**Density, minimum direct gap and mean nearest-neighbour distance of crystals that contain phosphorus**

Calculations with HSE06, run in the unnamed plane-wave code, provide the density, minimum direct gap and mean nearest-neighbour distance of the 17 crystals that contain phosphorus in the table below.

| crystal | density (g/cm³) | minimum direct gap (eV) | mean nearest-neighbour distance (Å) |
|---|---|---|---|
| Si3P4 (P6_3/m) | 2.31 | 0.563 | 2.230 |
| MgP2O6 (C2/m) | 2.95 | 7.355 | 1.573 |
| Al3CuP2Se2 (P-4m2) | 3.57 | 1.927 | 2.389 |
| Al5Ga3As4P4 (Cm) | 3.59 | 1.089 | 2.361 |
| Al2Ga3SbP4 (R3m) | 3.84 | 0.736 | 2.389 |
| Zn2SiSnP4 (I-4) | 3.99 | 2.203 | 2.325 |
| AlGaIn2P4 (R3m) | 4.06 | 1.788 | 2.413 |
| Ga2CuPS2 (I-4m2) | 4.24 | 1.588 | 2.326 |
| Ga3BP3N (Cm) | 4.30 | 0.289 | 1.991 |
| CuGePS (R3m) | 4.37 | 0.651 | 2.226 |
| Cd2SiSnP4 (I-4) | 4.41 | 1.972 | 2.370 |
| Ba4P2O (Cmce) | 4.70 | 1.623 | 2.875 |
| Ga3As2P (I-4m2) | 4.89 | 1.725 | 2.420 |
| MgCdPb2P4 (I-4) | 5.27 | 0.660 | 2.567 |
| Ag3P (ReO3 type) | 5.28 | 1.982 | 2.406 |
| Ag3PSe4 (Pmn2_1) | 5.50 | 1.312 | 2.379 |
| LaZnPO (P4/nmm) | 5.73 | 1.478 | 2.425 |

Across the table, the mean nearest-neighbour distance and the minimum direct gap vary without any evident connection. If we average over the 3 crystals that contain oxygen, we obtain a minimum direct gap of 3.485 eV. The remaining crystals give 1.320 eV. The minimum direct gap ranges from 0.289 eV for Ga3BP3N to 7.355 eV for MgP2O6.